Calculations with GPAW at the PBEsol level furnish the band gaps of the 12 crystals that contain potassium collected in the following table. Before these calculations, the structures were relaxed using PBE. Unlike the other columns, the mean atomic mass is fixed by the formula alone and was not calculated.

\begin{tabular}{lrr}
\hline
crystal & mean atomic mass (u) & band gap (eV) \\
\hline
RbKMg4As2S2 (C222) & 43.6 & 0.893 \\
KAlO2 (Fd-3m) & 24.5 & 2.835 \\
K2HCl (P4/mbm) & 28.7 & 3.201 \\
KNaPbPN (Pmm2) & 62.9 & 0.000 \\
KMgF3 (cubic perovskite) & 24.1 & 6.791 \\
KTi2BiO6 (Amm2) & 44.0 & 2.526 \\
KNaSn7 (P3m1) & 99.2 & 0.000 \\
Rb2K2SeS4 (Cmm2) & 50.7 & 1.391 \\
KNaNb2O6 (R3) & 34.4 & 3.902 \\
KLiH2O2 (Pm) & 13.3 & 2.996 \\
KFeNiAs2 (I-4m2) & 60.7 & 0.000 \\
KCl (P6\_3/mmc) & 37.3 & 4.582 \\
\hline
\end{tabular}

A larger band gap tends to go with a lower mean atomic mass in this table. Compare KCl with KAlO2. With 4.582 eV against 2.835 eV, KCl has a larger band gap, yet its mean atomic mass of 37.3 u is higher than the 24.5 u of KAlO2.